Crystals of space group R3m that contain phosphorus: volume per atom and density

This table holds calculated volume per atom and density for 15 crystals of space group R3m that contain phosphorus. The calculations used PET-OMat-S and were run in UPET 0.3.1. Unlike the other columns, the mean atomic mass follows directly from the formula. Not all of these crystals are known to be makeable. The calculations do not settle this, and some exist only on paper.

```
crystal	mean atomic mass (u)	volume per atom (Å³)	density (g/cm³)
TiWPC	68.7	12.877	8.855
In2BiP	117.4	32.991	5.909
AlTlAsP	84.3	25.773	5.432
In2PN	68.7	21.031	5.421
Ga4Sb2PN	70.9	22.776	5.171
SrTiNi2P2	52.5	17.365	5.018
B4Sb2PN	41.5	13.729	5.016
GaIn3As2P2	78.2	26.572	4.890
Ga2In5As3P4	75.9	26.202	4.808
GaIn3P4	67.3	25.053	4.458
Ga5In2P7	56.8	22.425	4.205
Al2Ga3As3P2	55.0	22.529	4.053
AlGaIn2P4	56.3	23.569	3.965
Al4Sb2PN	49.6	22.102	3.723
ScB4P5	24.3	13.520	2.985
```

Crystals with a higher mean atomic mass mostly have a higher density as well. Compare GaIn3P4 with SrTiNi2P2. The mean atomic mass is 67.3 u for GaIn3P4 and 52.5 u for SrTiNi2P2. The density is 4.458 g/cm³ for GaIn3P4 and 5.018 g/cm³ for SrTiNi2P2, so GaIn3P4 has the lower density despite its higher mean atomic mass. GaIn3P4 has the heavier atoms, yet it is less dense than SrTiNi2P2. Its atoms take up more room: 25.053 Å³ per atom against 17.365 Å³. Density is the mean atomic mass divided by the volume per atom, so the larger volume outweighs the heavier atoms. Consider B4Sb2PN 5.016 g/cm³, Al4Sb2PN 3.723 g/cm³, Ga4Sb2PN 5.171 g/cm³. Only one element differs, moving down a group, but the density goes up and down. The density ranges from 2.985 g/cm³ for ScB4P5 to 8.855 g/cm³ for TiWPC.